## Data on net spin moment per atom and volume per atom for crystals that contain titanium

The table lists net spin moment per atom and volume per atom for 14 crystals that contain titanium, calculated with PBE in VASP 6.6.1. Mean atomic masses are taken from the formulas, not from the calculations.

| crystal | structure | net moment per atom (μB) | volume per atom (Å³) | mean atomic mass (u) |
|---|---|---|---|---|
| Ti2Mn6B5 | R-3m | 0.000 | 10.09 | 37 |
| ZrTi7Co8 | I4/mmm | 0.430 | 13.64 | 56 |
| TiFe2Pt3Rh2 | Ibam | 0.852 | 14.43 | 119 |
| Ti3V3Sn5 | P6_3/mmc | 0.000 | 18.78 | 81 |
| TiNb3Co4 | P4/mmm | 0.773 | 14.25 | 70 |
| Ti2V2Pt4B7 | I4/mmm | 0.000 | 11.12 | 70 |
| Hf2TiNbO8 | P2/m | 0.030 | 12.06 | 52 |
| TiAlCo4 | F-43m | 0.503 | 12.08 | 52 |
| TiCrC2 | P4/mmm | 0.340 | 9.39 | 31 |
| HfTiV2Se8 | Cmm2 | 0.177 | 22.94 | 80 |
| ZrTi2NbO8 | Imm2 | 0.074 | 11.66 | 34 |
| Ti5MnSn3 | P6_3/mcm | 0.000 | 17.97 | 72 |
| Ti3Co2SiP2 | Cmcm | 0.000 | 13.06 | 44 |
| TiGaInAs3 | P3m1 | 0.162 | 26.08 | 76 |

In this set, the volume per atom shows no clear dependence on the net spin moment per atom. For the 4 entries that contain cobalt, the mean net spin moment per atom is 0.426 μB, compared with 0.164 μB for all other entries.